For 9 crystals with the half-Heusler structure we compute the mean nearest-neighbour distance, elastic constant C11 and elastic constant C12 with MACE-MPA-0, using MACE, and collect the results in the table below.

```
crystal  mean nearest-neighbour distance (Å)  C11 (GPa)  C12 (GPa)
TiOsTe                                2.6613     248.46      155.7
NiReSb                                2.5439     209.88      141.5
NiReP                                 2.3648     194.05      266.3
ScPtSb                                2.7609     168.95       86.3
VMoSi                                 2.5180     167.19      128.1
NiReAs                                2.4529     123.73      197.0
ScRhS                                 2.6047     119.81      120.5
AuSiAs                                2.6982      97.00       84.8
BaICl                                 3.4288      43.24       17.8
```

For the mean nearest-neighbour distance, BaICl marks the upper end of the table at 3.4288 Å, and NiReP marks the lower end at 2.3648 Å. A higher elastic constant C12 tends to go with a smaller mean nearest-neighbour distance in this table.

TiOsTe and VMoSi depart from the trend. With an elastic constant C12 of 155.7 GPa, TiOsTe exceeds VMoSi (128.1 GPa), yet the mean nearest-neighbour distance of TiOsTe, 2.6613 Å, is larger than that of VMoSi, 2.5180 Å. In the series NiReP 2.3648 Å, NiReAs 2.4529 Å, NiReSb 2.5439 Å, one element descends its group and the mean nearest-neighbour distance climbs with every substitution.